**Crystals that contain titanium: density and mean nearest-neighbour distance**

Listed below are density and mean nearest-neighbour distance of 13 crystals that contain titanium. Every value was calculated with SevenNet-0 using SevenNet.

```
crystal             density (g/cm³)  mean nearest-neighbour distance (Å)
HfTiGe2O8 (Pm)                 4.00                               1.8278
Ti4H7F (P-43m)                 4.05                               1.9177
Ti3NbO8 (C222)                 4.13                               1.9681
Ba2CaTi3O9 (P-3m1)             5.26                               2.1526
TiGe3O8 (P2/m)                 5.45                               1.9130
TiCu (CsCl type)               6.33                               2.6670
BaSrHfTiO6 (Cm)                6.56                               2.1176
BaTi2PbO6 (P4/mmm)             6.94                               2.1596
Ba2HfTiO6 (Pmm2)               6.98                               2.1580
ZrTiPb2O6 (P4mm)               7.50                               2.0518
TiTaC2 (R3m)                   7.64                               2.0657
TiNb7 (P2/m)                   8.00                               2.8239
TiCoRhRu (Pmmm)                9.56                               2.6297
```

Of the crystals in the table, TiCoRhRu has the highest density, 9.56 g/cm³, and HfTiGe2O8 the lowest density, 4.00 g/cm³. Crystals with a larger mean nearest-neighbour distance mostly have a higher density as well, though not without exceptions.

TiCu runs against this: its mean nearest-neighbour distance is larger than that of TiTaC2 (2.6670 Å against 2.0657 Å), yet its density, 6.33 g/cm³, is lower than the 7.64 g/cm³ of TiTaC2. Likewise, Ba2CaTi3O9 has a larger mean nearest-neighbour distance than ZrTiPb2O6 (2.1526 Å vs. 2.0518 Å), and still the density of Ba2CaTi3O9, 5.26 g/cm³, is lower than that of ZrTiPb2O6, 7.50 g/cm³. TiCu and TiCoRhRu have nearly the same mean nearest-neighbour distance, 2.6670 Å and 2.6297 Å, yet clearly different values of density: 6.33 g/cm³ and 9.56 g/cm³.